Calculated mean nearest-neighbour distance, ionisation energy and band gap of films with (11-20) faces

For 16 films with (11-20) faces, mean nearest-neighbour distance, ionisation energy and band gap were calculated with LDA using VASP 6.6.1. The results are given below.

```
crystal,crystal structure,film,mean nearest-neighbour distance (Å),ionisation energy (eV),band gap (eV)
LuScO3(11-20),P3m1,5.1 Å,2.0034,4.521,2.60
GeSn2C(11-20),R3m,5.8 Å,2.1722,4.581,0.17
Ga4BiSbP2(11-20),–,"8 Å, Bi at the surface",2.4051,4.773,0.74
Ga2SbP(11-20),R3m,8.1 Å,2.3980,5.040,0.78
SiPbC2(11-20),P3m1,3.4 Å,1.8602,5.074,0.59
Ga4SbAsP2(11-20),–,"8 Å, As at the surface",2.3872,5.201,0.86
CdHgTeSe(11-20),P3m1,4.4 Å,2.5880,5.656,1.73
Al5SbAs3P(11-20),R3m,4.0 Å,2.3825,5.765,1.77
GaAlP2(11-20),P3m1,9.6 Å,2.3160,5.772,1.59
La2AlGaO6(11-20),R-3,5.4 Å,1.9368,6.186,3.28
ScInO3(11-20),R3c,5.4 Å,2.0245,6.264,2.17
Mg2SeS(11-20),R3m,10.1 Å,2.4147,6.372,2.83
InGaZnO4(11-20),R3m,6.6 Å,1.9179,6.596,1.66
ScAlO3(11-20),R-3,10.0 Å,1.8880,6.655,3.64
AlInO3(11-20),R3c,10.2 Å,1.8995,6.877,1.92
LiNbO3(11-20),R3c,5.1 Å,1.8564,6.919,3.54
```

- Where the band gap is larger, the ionisation energy is usually higher too.
- The tendency does not hold for LuScO3(11-20) compared with GaAlP2(11-20). With band gap values of 2.60 eV and 1.59 eV, their ionisation energies are 4.521 eV and 5.772 eV, so the ionisation energy of LuScO3(11-20) is lower.
- Separating the 7 crystals that contain oxygen from the others gives mean band gaps of 2.69 eV and 1.23 eV, respectively.
- The band gap ranges from 0.17 eV for GeSn2C(11-20) to 3.64 eV for ScAlO3(11-20).